# Formation energy, band gap and mean nearest-neighbour distance across a set of crystals that contain indium

The 8 crystals that contain indium in the following table are characterised by their formation energy, band gap and mean nearest-neighbour distance, each value being the result of a calculation with r2SCAN in VASP.

```
crystal      structure  formation energy (eV/atom)  band gap (eV)  mean nearest-neighbour distance (Å)
YInO3               Pm                       −2.79            2.6                               2.1869
LaSc6InN8         C2/m                       −1.72            0.0                               2.2275
Y3InN4           Pm-3m                       −1.48            0.0                               2.4253
GaIn3P4            R3m                       −0.38            0.9                               2.4789
AlIn3SbAsP2         Cm                       −0.36            0.6                               2.5169
AlGaIn6P8         Amm2                       −0.08            0.0                               2.5341
In4CoPd         P4/mmm                       −0.18            0.0                               2.6894
NbInTe4           Imma                       −0.34            0.0                               2.8361
```

The highest formation energy in the table belongs to AlGaIn6P8 and the lowest to YInO3, the two values being −0.08 eV/atom and −2.79 eV/atom. The formation energy broadly follows the mean nearest-neighbour distance, so that crystals whose mean nearest-neighbour distance is larger tend to have a formation energy that is higher too. The tendency does not hold everywhere. Compared with AlGaIn6P8, NbInTe4 has the larger mean nearest-neighbour distance (2.8361 Å against 2.5341 Å) but a formation energy that is lower, −0.34 eV/atom against −0.08 eV/atom. Among the 3 crystals that contain phosphorus, the formation energy is −0.27 eV/atom on average, while the remaining crystals give a mean of −1.30 eV/atom.